**Computed density of states near the Fermi level and defect formation energy for point defects in crystals that contain arsenic**

The table lists the density of states near the Fermi level and defect formation energy of 14 point defects in crystals that contain arsenic, calculated with PBEsol in VASP.

\begin{tabular}{lrrrr}
\hline
crystal & crystal structure & defect & DOS within 0.4 eV of the Fermi level (states/eV per atom) & defect formation energy (eV) \\
\hline
Ga3Bi2As & Imm2 & Bi-on-Ga antisite (next to 2 As and 2 Bi), cell of 30 atoms & 0.11 & 1.0 \\
SrAg4SbAs & R3m & As-on-Sb antisite, cell of 28 atoms & 0.15 & -0.1 \\
Mg3Cu2As2Te & P4/mmm & Cu interstitial, cell of 33 atoms & 0.21 & 0.4 \\
TaAs & WC type & N interstitial, cell of 37 atoms & 0.22 & 0.3 \\
TaNbAsP & Imm2 & As-on-P antisite, cell of 36 atoms & 0.23 & 0.8 \\
Ga2SbAs & R3m & Ga vacancy (next to 4 As), cell of 31 atoms & 0.24 & 2.7 \\
BaZn2As2 & I4/mmm & Zn vacancy, cell of 24 atoms & 0.28 & 1.3 \\
YCuAs2 & P4/nmm & As interstitial, cell of 33 atoms & 0.30 & 3.2 \\
CdSiAs2 & R3m & Cd vacancy, cell of 27 atoms & 0.32 & 0.4 \\
HfMoAs2 & Imm2 & Mo-on-As antisite (next to 2 Hf and 4 Mo), cell of 36 atoms & 0.34 & 3.1 \\
SrNiAgAs2 & I-4m2 & Ag vacancy, +2\% biaxial strain in the (001) plane, cell of 24 atoms & 0.47 & -0.5 \\
Ni2AsP & C2/m & As vacancy, cell of 31 atoms & 0.50 & 1.0 \\
YScTa2Ga4As4 & C222 & As vacancy (14-fold site), cell of 23 atoms & 0.54 & 1.9 \\
InMo6As & Pm-3 & As-on-In antisite, cell of 32 atoms & 0.55 & -0.7 \\
\hline
\end{tabular}

The defect formation energy ranges from -0.7 eV for the As-on-In antisite in InMo6As to 3.2 eV for the As interstitial in YCuAs2. Sorting by the defect formation energy gives no clear order in the density of states near the Fermi level. The defects considered here are neutral. Defect energies are given for exchange of atoms with the pure elements.